### Exercise: change in volume per atom, density of states near the Fermi level and distance to the site's neighbours for a set of point defects in crystals that contain ruthenium

The table below lists the change in volume per atom, density of states near the Fermi level and distance to the site's neighbours of 10 point defects in crystals that contain ruthenium, all calculated with PBEsol in Quantum ESPRESSO.

| crystal | crystal structure | defect | change in volume (%) | DOS within 0.4 eV of the Fermi level (states/eV per atom) | mean distance to neighbours (Å) |
|---|---|---|---|---|---|
| Sr2HfRuO6 | C2/m | 16.7% N | 0.801 | 0.410 | 1.979 |
| Sr2TiRuO6 | P4/mmm | H-doped, cell of 40 atoms | -0.335 | 0.415 | 1.841 |
| Ir3RuO8 | Cmmm | 12.5% F | 2.178 | 0.466 | 2.080 |
| IrRuO4 | Cmmm | Sb-doped, cell of 24 atoms | 1.892 | 0.490 | 2.012 |
| RuO2 | P4_2/mnm | As-doped, cell of 24 atoms | 5.443 | 0.647 | 2.248 |
| LaRu3Si2 | P6/mmm | 8.33% Sb | 1.615 | 0.754 | 2.608 |
| Ru6WMo | P-6m2 | 16.7% Ag | 2.123 | 0.764 | 2.724 |
| PtRu3 | Pmm2 | 25% Zn | -0.651 | 0.995 | 2.680 |
| Ru | fcc | Rh-doped, cell of 27 atoms | 0.025 | 1.007 | 2.675 |
| PtRhRu2 | Pmm2 | 25% Au | 3.209 | 1.393 | 2.734 |

The distance to the site's neighbours and the density of states near the Fermi level broadly rise together: the crystals with a larger distance to the site's neighbours are, for the most part, those with a higher density of states near the Fermi level. This does not hold for every pair. Although the distance to the site's neighbours of Ru6WMo with 16.7% Ag (2.724 Å) is larger than that of Rh-doped Ru (2.675 Å), the density of states near the Fermi level of Ru6WMo with 16.7% Ag is lower: 0.764 states/eV per atom against 1.007 states/eV per atom.

Compare Ru6WMo with 16.7% Ag and PtRhRu2 with 25% Au. Their distances to the site's neighbours are nearly equal (2.724 Å and 2.734 Å), whereas the density of states near the Fermi level is 0.764 states/eV per atom for the one and 1.393 states/eV per atom for the other. The 5 crystals that contain oxygen have a mean density of states near the Fermi level of 0.486 states/eV per atom, while the others average 0.983 states/eV per atom.